I ran r2SCAN calculations in VASP for 7 point defects in crystals that contain chromium. The table gives the resulting maximum gap near the Fermi level and maximum atomic spin moment for each of them. All calculations start from structures relaxed with another method, PBEsol.

| crystal | crystal structure | defect | max. gap near the Fermi level (eV) | max. spin moment of an atom (μB) |
|---|---|---|---|---|
| CrAuS2 | R-3m | S vacancy, cell of 31 atoms | 0.921 | 2.991 |
| CrH12IN4Cl2 | C2/m | I-on-Cl antisite, cell of 40 atoms | 2.632 | 2.954 |
| CrFeO3 | R-3 | Pt-doped, cell of 40 atoms | 0.501 | 3.957 |
| MgCr2O4 | I4_1/amd | Cr-on-Mg antisite, cell of 28 atoms | 0.529 | 3.473 |
| MnCrO4 | P2_1/m | 12.5% N | 0.560 | 2.868 |
| CuCrO2 | C2/m | Sc-doped, cell of 32 atoms | 1.862 | 2.818 |
| CrCuS2 | R3m | S-on-Cu antisite, +3% biaxial strain in the (0001) plane, cell of 28 atoms | 0.344 | 3.050 |

The largest maximum atomic spin moment in the table belongs to Pt-doped CrFeO3 (3.957 μB), the smallest to Sc-doped CuCrO2 (2.818 μB). I see a tendency for maximum gap near the Fermi level and maximum atomic spin moment to move in opposite directions, with some exceptions. There are exceptions, such as the S vacancy in CrAuS2 and MnCrO4 with 12.5% N: the S vacancy in CrAuS2 has the larger maximum gap near the Fermi level (0.921 eV against 0.560 eV), yet its maximum atomic spin moment is larger (2.991 μB against 2.868 μB).